Listed below are 9 point defects in crystals that contain tin together with their substitution energy and distance to the site's neighbours. All values were calculated with optB88-vdW using CP2K.

| crystal | crystal structure | defect | substitution energy (eV) | mean distance to neighbours (Å) |
|---|---|---|---|---|
| YNbNi2Sn2 | R3m | Ba-doped, cell of 24 atoms | 2.46 | 3.1707 |
| HfSnS4 | P2/m | Nb-doped, +1.5% biaxial strain in the (100) plane, cell of 24 atoms | 1.64 | 2.4953 |
| ReSnS4 | P-6m2 | I-doped, cell of 24 atoms | 1.29 | 2.8814 |
| Si2GeSn | P3m1 | Sb-doped, cell of 32 atoms | 0.54 | 2.7184 |
| Sn | diamond | Si-doped, cell of 32 atoms | 0.52 | 2.6991 |
| SnSb2Te4 | R-3m | Se-doped, cell of 28 atoms | -0.19 | 2.9174 |
| SnSe2 | CdI2 type | Rh-doped, cell of 27 atoms | -0.39 | 2.5526 |
| Sn5C3 | P-43m | Ga-doped, cell of 32 atoms | -0.58 | 2.4928 |
| Ga4SnO8 | C2/m | Al-doped, cell of 26 atoms | -3.25 | 1.7909 |

In general, the distance to the site's neighbours is larger where the substitution energy is higher. An exception is found for Nb-doped HfSnS4 and Se-doped SnSb2Te4: the substitution energy of Nb-doped HfSnS4 is higher (1.64 eV against -0.19 eV), yet its distance to the site's neighbours is smaller (2.4953 Å against 2.9174 Å). Among the listed crystals, the distance to the site's neighbours is largest for Ba-doped YNbNi2Sn2, at 3.1707 Å, and smallest for Al-doped Ga4SnO8, at 1.7909 Å. In the defect energies, the defects are neutral and the atoms are exchanged with the pure elements.